The values in the following table, the formation energy and effective electron mass of 13 crystals of space group P4/mmm that contain oxygen, were obtained from PBE calculations in CP2K 2026.2.

| crystal | formation energy (eV/atom) | electron mass (mₑ) |
|---|---|---|
| BaHfAl2O6 | -2.84 | 0.5 |
| Sr3Zr2HfO9 | -3.31 | 0.5 |
| Y2ScAlO6 | -3.09 | 0.5 |
| BaCaZr2O6 | -3.21 | 0.5 |
| BaSrZr2O6 | -3.28 | 0.5 |
| LaYAl2O6 | -3.20 | 0.5 |
| Sr2ZrSnO6 | -2.66 | 0.3 |
| Sr2HfSnO6 | -2.75 | 0.3 |
| TaInGe2O6 | -1.46 | 0.3 |
| Ba2ZrPbO6 | -2.47 | 0.3 |
| HfTiGe2O6 | -2.09 | 0.3 |
| Sr3HfSn2O9 | -2.50 | 0.2 |
| CaSn2PbO6 | -1.56 | 0.2 |

Crystals with a larger effective electron mass tend to have a lower formation energy. TaInGe2O6 and Sr3HfSn2O9 provide a counterexample. The effective electron mass of TaInGe2O6 is larger (0.3 mₑ against 0.2 mₑ), but the formation energy of TaInGe2O6 is higher (-1.46 eV/atom against -2.50 eV/atom). Of the crystals in the table, TaInGe2O6 has the highest formation energy, at -1.46 eV/atom, while Sr3Zr2HfO9 has the lowest, at -3.31 eV/atom. Averaged over the 5 crystals that contain zirconium, the formation energy comes to -2.99 eV/atom. For the remaining crystals the mean is -2.44 eV/atom.